Shear modulus and Debye temperature in a set of crystals of space group Cm

Listed here are 14 crystals of space group Cm together with their shear modulus and Debye temperature, each value having been calculated at the PET-OMat-S level in UPET.

```
crystal      shear modulus (GPa)  elastic Debye temperature (K)
Cd4TeSeS2                     15                         187.37
In4NiAg6Au                    18                         169.18
Sn4Te2SeS5                    19                         214.83
Ti4TeSe2S5                    22                         274.10
AlGa4InSb6                    26                         234.85
Si8GeSn3                      28                         317.09
Ga4SbAsP2                     39                         330.84
Al5Ga3As5N3                   40                         387.05
SiGe3                         48                         378.11
Al5Ru3Mo3                     72                         423.72
ScAl2Ga3N6                    89                         641.74
Nb2AsP                        97                         474.79
TaWMo3                       103                         366.07
B4PN3                        236                        1425.58
```

As a rule, those crystals whose Debye temperature is higher also have a shear modulus that is higher. Not every crystal fits. Al5Ru3Mo3 has a higher Debye temperature than TaWMo3 (423.72 K against 366.07 K), but a lower shear modulus (72 GPa against 103 GPa). Those 3 crystals in the table that contain phosphorus average 124 GPa in shear modulus, while the others average 44 GPa. The calculations say nothing about whether all of these crystals can be prepared, and some of them have so far existed only on paper.